Sheets that contain tellurium and their energy above the bulk and layer spacing

I ran 10 sheets that contain tellurium through the unnamed plane-wave code at the PBE+D3(BJ) level. The table gives their energy above the bulk and layer spacing.

| crystal | form | energy above the bulk (J/m²) | layer spacing (Å) |
|---|---|---|---|
| Cu2TeS | 4 layers | 0.873 | 5.44 |
| Cu2TeSe | 3 layers | 0.624 | 6.47 |
| Hf2Te2SeS | 4 layers | 0.464 | 6.48 |
| HfTe2 | 5 layers | 0.547 | 6.60 |
| MoTe2 | 2 layers | 0.607 | 6.68 |
| CaAsTe3 | 3 layers | 0.285 | 7.16 |
| Ga3Te2Se | 2 layers | 0.343 | 7.27 |
| In2TeSe | 3 layers | 0.327 | 8.48 |
| BiSb3Te3Se3 | 3 layers | 0.456 | 9.76 |
| Bi2Sb2Te3Se3 | 3 layers | 0.433 | 9.80 |

There is a rough inverse trend. A higher energy above the bulk mostly comes with a smaller layer spacing. Compare BiSb3Te3Se3 with CaAsTe3. BiSb3Te3Se3 has a higher energy above the bulk (0.456 J/m² against 0.285 J/m²). Its layer spacing, though, is larger: 9.76 Å against 7.16 Å. Hf2Te2SeS and BiSb3Te3Se3 have nearly the same energy above the bulk, 0.464 J/m² and 0.456 J/m². Their layer spacings differ clearly: 6.48 Å against 9.76 Å. Of all these crystals, Bi2Sb2Te3Se3 has the largest layer spacing and Cu2TeS the smallest. The values are 9.80 Å and 5.44 Å.